### Crystals of space group Pmm2 that contain phosphorus and their calculated lattice parameter a and minimum direct gap

The following table covers 6 crystals of space group Pmm2 that contain phosphorus. Their lattice parameter a and minimum direct gap are not measured values but results of PBE+D3(BJ) calculations that I carried out with GPAW. The mean atomic mass in the table is not a result of the calculations but follows from the chemical formula.

| crystal | mean atomic mass (u) | a (Å) | minimum direct gap (eV) |
|---|---|---|---|
| LuGaAsP | 88 | 4.074 | 0.74 |
| AlIn3As2P2 | 73 | 4.148 | 0.58 |
| AlInAsP | 62 | 4.073 | 0.81 |
| Al4SbAsP2 | 46 | 4.014 | 0.71 |
| AlGa3P4 | 45 | 3.877 | 1.68 |
| AlB3P4 | 23 | 3.347 | 0.69 |

The table shows a general trend of higher mean atomic masses in crystals with larger lattice parameters a. Compared with LuGaAsP, AlIn3As2P2 has a larger lattice parameter a, 4.148 Å against 4.074 Å. Its mean atomic mass, however, is lower: 73 u for AlIn3As2P2 and 88 u for LuGaAsP. Of the crystals in the table, AlIn3As2P2 has the largest lattice parameter a (4.148 Å) and AlB3P4 the smallest (3.347 Å).